# Densities of crystals that contain nitrogen

Below you'll find 9 crystals that contain nitrogen with their densities. These are calculated values. The method was revPBE+D3(BJ), run in the unnamed code. Mean atomic mass needs no calculation here. The formula alone gives it.

```
crystal,mean atomic mass (u),density (g/cm³)
BN (zinc blende),12.41,3.5
AlN (wurtzite),20.49,3.3
AlN (rock salt),20.49,4.2
AlN (zinc blende),20.49,3.3
GaN (rock salt),41.87,7.4
GaN (zinc blende),41.87,6.1
ZrN (rock salt),52.62,7.4
HfN (rock salt),96.25,13.9
TaN (P6/mmm),97.48,14.3
```

Crystals with a higher mean atomic mass mostly have a higher density as well. It is a tendency, not a strict rule. AlN (wurtzite) and BN go against this. AlN (wurtzite) has the higher mean atomic mass, 20.49 u against 12.41 u. Yet its density is lower, 3.3 g/cm³ against 3.5 g/cm³. AlN (wurtzite) has the heavier atoms, yet it is the less dense of the two. Its atoms take up more room. The volume per atom is 10.3 Å³ for AlN (wurtzite) and 5.8 Å³ for BN. Density is mean atomic mass over volume per atom, so the larger volume decides it. The mean density is 3.6 g/cm³ for the 3 crystals that contain aluminium. It is 8.8 g/cm³ for all others. Only one element changes along BN 3.5 g/cm³, AlN (zinc blende) 3.3 g/cm³, GaN (zinc blende) 6.1 g/cm³, going down a group. The density doesn't rise or fall all the way.